### Surface energy and mean nearest-neighbour distance of films with (010) faces: calculated values

The following table gives calculated values of the surface energy and mean nearest-neighbour distance for 9 films with (010) faces. All calculations were carried out with MACE-MPA-0 in MACE 0.3.16.

\begin{tabular}{lrrrr}
\hline
crystal & crystal structure & film & surface energy (J/m²) & mean nearest-neighbour distance (Å) \\
\hline
TaW2Mo3(010) & Cmm2 & 6.7 Å & 2.94 & 2.7170 \\
Co2P(010) & Pnma & 3.5 Å & 2.12 & 2.1609 \\
YTaSi2(010) & Pmc2\_1 & 10.6 Å & 1.59 & 2.5834 \\
NbWSi2Ge2(010) & Amm2 & 7.0 Å & 1.55 & 2.6240 \\
CuRuBC(010) & Amm2 & 3.5 Å & 1.38 & 1.8870 \\
ScNbGa2Sb2(010) & Amm2 & 5.9 Å & 1.00 & 2.7975 \\
HfSnO4(010) & P2\_1/m & 6.9 Å & 0.96 & 1.9996 \\
MgZn4CdO6(010) & Cm & 15.1 Å & 0.85 & 1.9887 \\
TlAgTe(010) & Pnma & 4.9 Å & 0.14 & 2.8780 \\
\hline
\end{tabular}

In this table, knowing the mean nearest-neighbour distance of a crystal said little about its surface energy. The values of the mean nearest-neighbour distance spanned the range between CuRuBC(010), with 1.8870 Å, and TlAgTe(010), with 2.8780 Å.